Here we have 17 films with (100) faces, and the table gives their work function and density of states near the Fermi level as we calculate them with LDA in CP2K. The structures we start from come out of an earlier relaxation with r2SCAN, not with the method used here.

\begin{tabular}{lrrrr}
\hline
crystal & crystal structure & film & work function (eV) & DOS within 0.2 eV of the Fermi level (states/eV per atom) \\
\hline
V3B2(100) & P4/mbm & 5.7 Å & 4.4 & 0.938 \\
ZrTi2N3(100) & C2/m & 13.0 Å & 2.9 & 0.381 \\
MgAlB4(100) & Immm & 7.6 Å & 5.0 & 0.283 \\
MoAs2(100) & C2/m & 7.9 Å & 4.8 & 0.666 \\
KNi2Se2(100) & I4/mmm & 3.9 Å & 4.5 & 0.841 \\
KNi2Sb2P2(100) & Immm & 9.4 Å & 4.1 & 0.486 \\
La2SbTe3(100) & P4/nmm & 4.4 Å & 5.3 & 0.557 \\
Ca2CuO3(100) & Immm & 9.7 Å & 3.0 & 0.208 \\
NiAg2Sn(100) & P4/nmm & 4.2 Å & 4.6 & 0.570 \\
La2InNi2(100) & P4/mbm & 3.8 Å & 2.6 & 0.763 \\
VO2(100) & P4\_2/mnm & 4.5 Å & 5.9 & 0.422 \\
YNi2B2C(100) & I4/mmm & 3.5 Å & 4.5 & 0.563 \\
In(100) & I4/mmm & 10.1 Å & 4.0 & 0.545 \\
Ti2VMoN2(100) & Imm2 & 6.0 Å & 3.8 & 1.047 \\
Co2NiSi6(100) & I4/mmm & 5.6 Å & 5.1 & 0.513 \\
Sc3CoC4(100) & Immm & 6.8 Å & 3.7 & 0.762 \\
CaNiGe(100) & P4/nmm & 6.2 Å & 3.2 & 0.697 \\
\hline
\end{tabular}

We find no clear link between density of states near the Fermi level and work function across this table. VO2(100) has the largest work function in the table, 5.9 eV, and La2InNi2(100) has the smallest, 2.6 eV.